**Calculated values of maximum atomic spin moment and ionisation energy for single layers**

We calculated the maximum atomic spin moment and ionisation energy of 8 single layers with PBEsol in GPAW. The table reports the results. The calculations start from structures relaxed with another method, rev-vdW-DF2.

```
crystal	max. spin moment of an atom (μB)	ionisation energy (eV)
MnCl2	4.38	6.2
MnGeCl6	4.27	6.2
ScFeCl6	3.81	7.4
CrBr3	2.77	6.2
CrGaS2Br2	2.70	5.8
CoCl2	2.44	5.8
NiI2	1.26	5.1
MoCl3	0.75	5.3
```

As a rule, a higher ionisation energy goes with a larger maximum atomic spin moment, though the rule need not hold for every pair. Compare ScFeCl6 with MnCl2. The ionisation energy is 7.4 eV for ScFeCl6 and 6.2 eV for MnCl2. The maximum atomic spin moment, however, is 3.81 μB for ScFeCl6 and 4.38 μB for MnCl2, so it is smaller for ScFeCl6.